### Calculated net spin moment per atom, degree of spin polarisation near the Fermi level and Fermi velocity of crystals of two elements

Calculations with r2SCAN in VASP give the net spin moment per atom, degree of spin polarisation near the Fermi level and Fermi velocity of 8 crystals of two elements, collected in the table. All structures had been relaxed with LDA prior to these calculations.

```
crystal   structure  net moment per atom (μB)  degree of spin polarisation (%)  mean Fermi velocity (×10⁵ m/s)
MnSe      rock salt                       2.3                              7.1                           6.708
Fe3Co          R-3m                       2.4                             23.2                           6.287
Ce3Sn    Cu3Au type                       0.8                             26.7                           2.152
FeW3           R-3m                       0.6                             32.8                           5.439
Fe3Rh          R-3m                       2.3                             34.4                           5.498
NiPd           R-3m                       0.6                             55.6                           4.712
CoO       rock salt                       1.5                             92.0                           1.032
SmTe      NiAs type                       3.0                             98.5                           0.507
```

A higher degree of spin polarisation near the Fermi level mostly goes with a lower Fermi velocity. The trend does not hold for Fe3Rh and Ce3Sn. Although the degree of spin polarisation near the Fermi level of Fe3Rh is higher (34.4 % versus 26.7 %), its Fermi velocity, 5.498 ×10⁵ m/s, is higher than that of Ce3Sn, 2.152 ×10⁵ m/s. Crystals that contain iron, 3 in number, average 5.741 ×10⁵ m/s in Fermi velocity, while the rest average 3.022 ×10⁵ m/s. Among these crystals, the Fermi velocity of MnSe is highest, at 6.708 ×10⁵ m/s. That of SmTe is lowest, at 0.507 ×10⁵ m/s.